## Elastic constant C33 and elastic constant C12 of crystals that contain tin

The table below gives the elastic constant C33 and elastic constant C12 of 14 crystals that contain tin, calculated with PET-OMAD-S in UPET 0.3.1.

| crystal | structure | C33 (GPa) | C12 (GPa) |
|---|---|---|---|
| Ge4SnPb | I-4m2 | 70.1 | 25.5 |
| CsSnI2Br | P4/mmm | 45.9 | 3.2 |
| ZnSn2S3 | P-3m1 | 122.9 | 53.8 |
| GeSnS4 | I-4 | 31.5 | 0.2 |
| Sn2SeS3 | R-3m | 85.5 | 21.4 |
| Si3Ge2SnC2 | P3m1 | 239.2 | 64.6 |
| Ge2SnC | P-6m2 | 210.3 | 59.2 |
| ScSnSe2I | I-4m2 | 76.6 | 40.8 |
| CsSnP | P6_3mc | 55.5 | 22.6 |
| Na2WSnO6 | R-3 | 223.5 | 91.9 |
| Si9Sn5 | R3m | 123.9 | 41.7 |
| Si5Sn2 | R3m | 129.4 | 45.5 |
| CuAu5Sn6 | P-3m1 | 153.0 | 73.8 |
| Ge5Sn2Pb3 | R3m | 74.3 | 32.9 |

At 91.9 GPa, the elastic constant C12 of Na2WSnO6 is the highest in the set. At the other end is GeSnS4, with 0.2 GPa. On the whole, the elastic constant C33 and the elastic constant C12 rise together: a higher elastic constant C33 mostly goes with a higher elastic constant C12. Compare Sn2SeS3 with Ge4SnPb: the elastic constant C33 is 85.5 GPa for Sn2SeS3 and 70.1 GPa for Ge4SnPb, so Sn2SeS3 has the higher elastic constant C33. Its elastic constant C12, however, is lower, 21.4 GPa against 25.5 GPa.